## Crystals that contain selenium, with calculated maximum zone-centre phonon frequency without LO shift, mean nearest-neighbour distance and band gap

This table holds calculated maximum zone-centre phonon frequency without LO shift, mean nearest-neighbour distance and band gap for 8 crystals that contain selenium. The method was PBEsol, and the program VASP.

```
crystal              max. phonon at Γ, no LO shift (cm⁻¹)  mean nearest-neighbour distance (Å)  band gap (eV)
TiSeS (I2_12_12_1)                                    420                               2.3031           0.96
LuVSe4 (I4_1/amd)                                     394                               2.3446           0.20
Zn4CdSe3S2 (I-4m2)                                    308                               2.4007           1.19
Zn5CdSe6 (P3m1)                                       242                               2.4564           0.85
Mg4Te2SeS (P-42m)                                     307                               2.5732           1.69
MgHfSe3 (R-3)                                         240                               2.6367           1.14
Sb2Te2Se (C2/m)                                       178                               2.8934           0.00
SnPb3Te3Se (P4/mmm)                                   119                               3.1059           0.00
```

Among these crystals the maximum zone-centre phonon frequency without LO shift is highest for TiSeS (420 cm⁻¹) and lowest for SnPb3Te3Se (119 cm⁻¹). As a tendency, the crystals whose mean nearest-neighbour distance is larger show a lower maximum zone-centre phonon frequency without LO shift. Against the tendency, Mg4Te2SeS shows a larger mean nearest-neighbour distance than Zn5CdSe6 (2.5732 Å against 2.4564 Å) together with a higher maximum zone-centre phonon frequency without LO shift (307 cm⁻¹ against 242 cm⁻¹). For the 3 entries that contain tellurium, the mean maximum zone-centre phonon frequency without LO shift comes to 201 cm⁻¹. The rest of the table averages 321 cm⁻¹.

The calculations do not establish that every one of these crystals can be produced. Some of them exist only on paper.